Calculations with PBE+D4 in VASP 6.6.1 were carried out for 7 crystals that contain magnesium, and the resulting volume per atom, maximum zone-centre phonon frequency without LO shift and density are collected below.

| crystal | volume per atom (Å³) | max. phonon at Γ, no LO shift (cm⁻¹) | density (g/cm³) |
|---|---|---|---|
| MgCl2 (CdI2 type) | 22.3 | 348 | 2.4 |
| Li2MgO2 (P-3m1) | 8.6 | 609 | 2.7 |
| MgBr2 (CdI2 type) | 26.7 | 302 | 3.8 |
| MgZn (WC type) | 18.1 | 258 | 4.1 |
| MgI2 (R-3m) | 33.8 | 266 | 4.6 |
| MgI2 (CdI2 type) | 33.7 | 265 | 4.6 |
| MgAg (CsCl type) | 17.9 | 209 | 6.1 |

The highest maximum zone-centre phonon frequency without LO shift in the table is found for Li2MgO2 (609 cm⁻¹), the lowest for MgAg (209 cm⁻¹). The maximum zone-centre phonon frequency without LO shift and the density tend to move in opposite directions, a higher maximum zone-centre phonon frequency without LO shift usually being accompanied by a lower density. One departure from this is found for MgI2 (R-3m) compared with MgZn. The maximum zone-centre phonon frequency without LO shift is higher for MgI2 (R-3m) (266 cm⁻¹ against 258 cm⁻¹), but the density is higher (4.6 g/cm³ against 4.1 g/cm³). With one element moved down its group and the rest kept, the maximum zone-centre phonon frequency without LO shift drops step by step (MgCl2 348 cm⁻¹, MgBr2 302 cm⁻¹, MgI2 (CdI2 type) 265 cm⁻¹).